### Calculated mean nearest-neighbour distance and surface energy of films with (110) faces

This table covers 6 films with (110) faces. For each of them it gives the mean nearest-neighbour distance and surface energy. The values come from PET-OMat-S calculations run in UPET.

```json
[
  {"crystal": "HfC(110)", "crystal structure": "rock salt", "film": "6.5 Å", "mean nearest-neighbour distance (Å)": 2.17, "surface energy (J/m²)": 3.28},
  {"crystal": "FeCoB(110)", "crystal structure": "Fmmm", "film": "7.2 Å", "mean nearest-neighbour distance (Å)": 2.02, "surface energy (J/m²)": 2.63},
  {"crystal": "Fe(110)", "crystal structure": "bcc", "film": "6.0 Å", "mean nearest-neighbour distance (Å)": 2.45, "surface energy (J/m²)": 2.59},
  {"crystal": "Ti2AlGa(110)", "crystal structure": "P4/mmm", "film": "6.0 Å", "mean nearest-neighbour distance (Å)": 2.78, "surface energy (J/m²)": 1.51},
  {"crystal": "Sc6As2S(110)", "crystal structure": "C2/m", "film": "7.0 Å", "mean nearest-neighbour distance (Å)": 2.61, "surface energy (J/m²)": 1.24},
  {"crystal": "KCl(110)", "crystal structure": "CsCl type", "film": "16.3 Å", "mean nearest-neighbour distance (Å)": 3.29, "surface energy (J/m²)": 0.18}
]
```

- The highest surface energy in the table belongs to HfC(110), with 3.28 J/m². The lowest belongs to KCl(110), with 0.18 J/m².
- Crystals with a higher surface energy mostly have a smaller mean nearest-neighbour distance.
- HfC(110) and FeCoB(110) go against this tendency. HfC(110) has the higher surface energy, 3.28 J/m² against 2.63 J/m². Yet its mean nearest-neighbour distance is larger, 2.17 Å against 2.02 Å.